# Distance to the site's neighbours and change in volume per atom of point defects in crystals that contain indium

This page collects calculated distance to the site's neighbours and change in volume per atom for 17 point defects in crystals that contain indium. The calculations were carried out in UPET 0.3.1 at the PET-MAD-S 1.6 level.

| crystal | crystal structure | defect | mean distance to neighbours (Å) | change in volume (%) |
|---|---|---|---|---|
| AlGa10InAs2P10 | P1 | Si-doped, cell of 24 atoms | 2.370 | 0.878 |
| InSnBrO3 | Pmmm | Bi-doped, cell of 24 atoms | 2.311 | 4.195 |
| InSnO4 | I-4m2 | Ga-doped, cell of 30 atoms | 1.972 | -1.739 |
| In2PN | P3m1 | Ga-doped, cell of 36 atoms | 2.179 | -1.312 |
| NbInC2 | P6_3mc | N-doped, cell of 32 atoms | 2.163 | -0.377 |
| Ga4In2Sb3P3 | Pmm2 | Mg-doped, cell of 24 atoms | 2.706 | 0.449 |
| GaIn3Sb4 | I-42m | B-doped, cell of 32 atoms | 2.348 | -2.969 |
| GaInSbP | Pmm2 | 25% Ge | 2.538 | -3.313 |
| LaInCu2 | Heusler | Pd-doped, cell of 32 atoms | 2.993 | 0.362 |
| Ga3In4AsP6 | Cm | 12.5% Pb | 2.634 | 1.113 |
| Al3InSbP3 | Pmm2 | Sn-doped, cell of 32 atoms | 2.530 | 0.054 |
| Ga2In2SbP3 | Amm2 | 16.7% Si | 2.502 | 0.425 |
| AlInAsP | Pmm2 | 25% Pb | 2.688 | 2.095 |
| AlGa2In2Sb5 | Cm | Sn-doped, cell of 30 atoms | 2.836 | 0.337 |
| AlInP2 | R3m | 14.3% Sn | 2.550 | 1.685 |
| GaIn3Te4 | P-1 | Cd-doped, cell of 32 atoms | 3.053 | -0.463 |
| GaIn2Sb3 | Imm2 | As-doped, cell of 30 atoms | 2.613 | -1.456 |

Of all crystals in the table, GaInSbP with 25% Ge has the smallest change in volume per atom (-3.313 %) and Bi-doped InSnBrO3 the largest (4.195 %). In this table, change in volume per atom and distance to the site's neighbours do not appear to be related in any clear way. Among the listed crystals, 3 contain arsenic. Their mean change in volume per atom is 1.362 %, against -0.294 % for the others.